# Summary of densities for crystals of space group Fm-3m

The table below lists the densities of 18 crystals of space group Fm-3m, as calculated with PBE in the unnamed code. It should be kept in mind that the mean atomic mass follows from the composition and was not calculated.

```
crystal      density (g/cm³)  mean atomic mass (u)
Bi3F                   10.12                 161.5
NiSi2                   4.73                  38.3
Y2WC6                   4.36                  48.2
Mg                      1.43                  24.3
Al7Sn                   3.53                  38.4
Al                      2.24                  27.0
Be2Si                   2.08                  15.4
Ta3Cu                  14.93                 151.6
YTl2OsC6N6              4.09                  52.8
Mn3Ag                   7.50                  68.2
Sn3H                    6.37                  89.3
MgGaTl2C6N6             3.28                  41.2
Li                      0.47                   6.9
HgH3                    8.12                  50.9
MnGa3                   6.41                  66.0
CuW3                   16.69                 153.8
ZnPb6F                  7.10                 165.9
Au                     15.23                 197.0
```

Of the crystals in the table, CuW3 has the highest density, at 16.69 g/cm³, and Li has the lowest, at 0.47 g/cm³. A tendency is apparent: where the mean atomic mass is higher, the density is usually higher as well. The tendency is not followed by Sn3H and HgH3. Here Sn3H has the higher mean atomic mass, 89.3 u compared with 50.9 u, while its density of 6.37 g/cm³ is lower than the value of 8.12 g/cm³ for HgH3. The atoms of Sn3H take up more room than those of HgH3, at 23.3 Å³ per atom compared with 10.4 Å³. This is why Sn3H is the less dense of the two even though its atoms are heavier.